Results: effective electron mass, band gap and mean nearest-neighbour distance for crystals that contain gallium

This table holds the effective electron mass, band gap and mean nearest-neighbour distance of 6 crystals that contain gallium, calculated with MS0 in VASP.

| crystal | electron mass (mₑ) | band gap (eV) | mean nearest-neighbour distance (Å) |
|---|---|---|---|
| ScGaO3 (R-3c) | 1.4 | 4.3 | 1.979 |
| YGaO3 (R-3c) | 0.5 | 4.6 | 2.018 |
| LuGaO3 (R-3c) | 0.4 | 4.3 | 2.002 |
| GaB2SbP2 (P3m1) | 0.3 | 0.7 | 2.116 |
| Al2Ga2GeSb2Te (C2) | 0.2 | 1.0 | 2.540 |
| Ga3SbAsP (Imm2) | 0.1 | 0.6 | 2.468 |

I get the largest effective electron mass for ScGaO3, at 1.4 mₑ, and the smallest effective electron mass for Ga3SbAsP, at 0.1 mₑ. On the whole, the mean nearest-neighbour distance is smaller where the effective electron mass is larger.

An exception is YGaO3: its effective electron mass is larger than that of LuGaO3 (0.5 mₑ against 0.4 mₑ), yet its mean nearest-neighbour distance is larger (2.018 Å against 2.002 Å). Mean effective electron mass: 0.8 mₑ for the 3 crystals that contain oxygen, 0.2 mₑ for the others.